Films with (110) faces: calculated net spin moment per atom, mean nearest-neighbour distance and surface energy

Using the unnamed code with PBEsol, net spin moment per atom, mean nearest-neighbour distance and surface energy were calculated for 9 films with (110) faces. The table gives the results.

| crystal | crystal structure | film | net moment per atom (μB) | mean nearest-neighbour distance (Å) | surface energy (J/m²) |
|---|---|---|---|---|---|
| TiAlAg2(110) | P4/mmm | 6.3 Å | 0.124 | 2.68 | 1.4 |
| CoNiPtRu(110) | P4mm | 7.4 Å | 0.298 | 2.47 | 2.8 |
| TiAu(110) | Pmma | 6.1 Å | 0.304 | 2.68 | 1.8 |
| NdB6(110) | Pm-3m | 5.8 Å | 0.522 | 1.85 | 3.0 |
| CoCu2(110) | I4/mmm | 5.2 Å | 0.591 | 2.42 | 2.2 |
| AlFe(110) | CsCl type | 6.2 Å | 0.778 | 2.45 | 2.4 |
| CoNiPd2(110) | Pmm2 | 10.6 Å | 0.836 | 2.47 | 1.9 |
| Fe4CoPt5(110) | P4/mmm | 7.6 Å | 1.580 | 2.59 | 2.6 |
| GdS(110) | rock salt | 9.8 Å | 3.502 | 2.72 | 1.3 |

Of all entries, GdS(110) has the largest mean nearest-neighbour distance (2.72 Å) and NdB6(110) the smallest (1.85 Å). A higher surface energy tends to come with a smaller mean nearest-neighbour distance in this set. CoNiPtRu(110) and CoCu2(110) go against this: CoNiPtRu(110) has the higher surface energy (2.8 J/m² against 2.2 J/m²), yet its mean nearest-neighbour distance is larger, 2.47 Å against 2.42 Å.